This table lists volume per atom, maximum atomic spin moment and formation energy for 13 crystals of space group P4/mmm, all calculated with PBE in VASP.

\begin{tabular}{lrrr}
\hline
crystal & volume per atom (Å³) & max. spin moment of an atom (μB) & formation energy (eV/atom) \\
\hline
FeCu3 & 12.0 & 2.61 & 0.08 \\
Mn2FeCo & 11.4 & 2.81 & 0.03 \\
MnCrTe2 & 23.6 & 4.13 & -0.01 \\
Fe4Co3Ni & 11.5 & 2.78 & -0.02 \\
NiCu2Pd2 & 13.2 & 0.64 & -0.04 \\
HfGa3Ni12 & 11.8 & 0.30 & -0.35 \\
Cr3Ga4Pt9 & 15.0 & 3.07 & -0.41 \\
YGa3Fe & 17.2 & 1.80 & -0.42 \\
Gd2YSbC & 23.7 & 6.81 & -0.67 \\
MnPdO2 & 11.3 & 4.34 & -0.70 \\
Ca2VFeO6 & 10.9 & 2.64 & -2.38 \\
Ba2TiCrO6 & 12.6 & 1.90 & -2.72 \\
Sm2TiAlO6 & 11.4 & 5.30 & -3.16 \\
\hline
\end{tabular}

If you try to line up formation energy against maximum atomic spin moment here, no pattern really shows up.